Crystals of space group R-3m: density and volume per atom from calculation

This table reports the density and volume per atom of 8 crystals of space group R-3m, calculated with PET-MAD-S 1.6 using UPET 0.3.1.

```
crystal	density (g/cm³)	volume per atom (Å³)
ScTlSe2	6.5	26.21
MgHgSe2	7.1	22.54
Mo2SiC	7.6	12.71
ZrHfN2	10.4	11.91
ZrNbN2	7.7	11.48
YSc2Ga2N5	5.8	11.14
Zr2HfAl2N5	7.6	10.60
B	2.5	7.13
```

Within this set, the density does not follow the volume per atom in any obvious way. The density follows from the mean atomic mass and the volume per atom: dividing the former, in u, by the latter, in Å³, and multiplying by 1.6605 yields g/cm³. Among these crystals, ScTlSe2 has the largest volume per atom, 26.21 Å³, and B the smallest volume per atom, 7.13 Å³.